## Computed elastic constant C11 and maximum zone-centre phonon frequency without LO shift of crystals of space group R3m

The following table holds the elastic constant C11 and maximum zone-centre phonon frequency without LO shift of 18 crystals of space group R3m. All values come from calculations with MACE-MPA-0 in MACE 0.3.16.

| crystal | C11 (GPa) | max. phonon at Γ, no LO shift (cm⁻¹) |
|---|---|---|
| NaAgBrCl | 32.22 | 153.7 |
| Ge2SnPb | 59.06 | 174.7 |
| CdPbTeSe | 60.45 | 118.0 |
| Ga7BiAs3N3 | 69.17 | 416.0 |
| GeSb7 | 70.29 | 164.9 |
| In5Sb3AsP | 76.70 | 279.8 |
| Al2Ga3Bi2P3 | 79.66 | 417.1 |
| Ga7SbAs3N3 | 89.70 | 472.2 |
| Zn7Se3S4 | 109.81 | 308.8 |
| Al5As4P | 144.41 | 408.0 |
| AlGa7P6N2 | 149.28 | 571.7 |
| Ni2Cu3AgSn2 | 159.56 | 192.7 |
| Cu3AgPd2Sn2 | 159.63 | 179.0 |
| TaVSiC | 275.97 | 527.4 |
| B5P4N | 295.95 | 810.3 |
| Ni2Pd2Rh3 | 366.13 | 239.8 |
| HfTi4Al2N7 | 392.84 | 704.6 |
| TaNb3C3 | 483.91 | 621.9 |

TaNb3C3 gives the highest elastic constant C11, 483.91 GPa. At the other end, NaAgBrCl gives 32.22 GPa. Crystals with a higher maximum zone-centre phonon frequency without LO shift mostly have a higher elastic constant C11 as well. Ga7BiAs3N3 departs from this tendency. Its maximum zone-centre phonon frequency without LO shift is higher than that of Cu3AgPd2Sn2 (416.0 cm⁻¹ against 179.0 cm⁻¹), but its elastic constant C11 is lower (69.17 GPa against 159.63 GPa).